## Properties of crystals of three elements: basal-plane thermal expansion coefficient at 300 K, Poisson's ratio and Young's modulus

This table gives calculated basal-plane thermal expansion coefficient at 300 K, Poisson's ratio and Young's modulus for 6 crystals of three elements. The calculations used PET-OMAD-S and were run in UPET 0.3.1.

| crystal | structure | basal-plane thermal expansion coefficient at 300 K (×10⁻⁶/K) | Poisson's ratio | Young's modulus (GPa) |
|---|---|---|---|---|
| BaHI | P4/nmm | 16.6 | 0.2442 | 39.8 |
| InBN2 | P-4m2 | 4.7 | 0.2655 | 300.2 |
| K2PdBr4 | P4/mmm | 40.6 | 0.2534 | 17.3 |
| HfGeS | P4/nmm | 9.1 | 0.2602 | 189.5 |
| K4CdAs2 | R-3m | 4.8 | 0.2926 | 18.6 |
| LiBeAs | P4/nmm | 18.8 | 0.2286 | 87.5 |

At 0.2926, K4CdAs2 has the highest Poisson's ratio in the table, and LiBeAs, at 0.2286, has the lowest. In most cases, a crystal with a larger basal-plane thermal expansion coefficient at 300 K than another has the lower Poisson's ratio of the two. The tendency does not hold for K2PdBr4 and BaHI: K2PdBr4 has the larger basal-plane thermal expansion coefficient at 300 K of the two, 40.6 ×10⁻⁶/K against 16.6 ×10⁻⁶/K, but its Poisson's ratio, 0.2534, is higher than that of BaHI, 0.2442.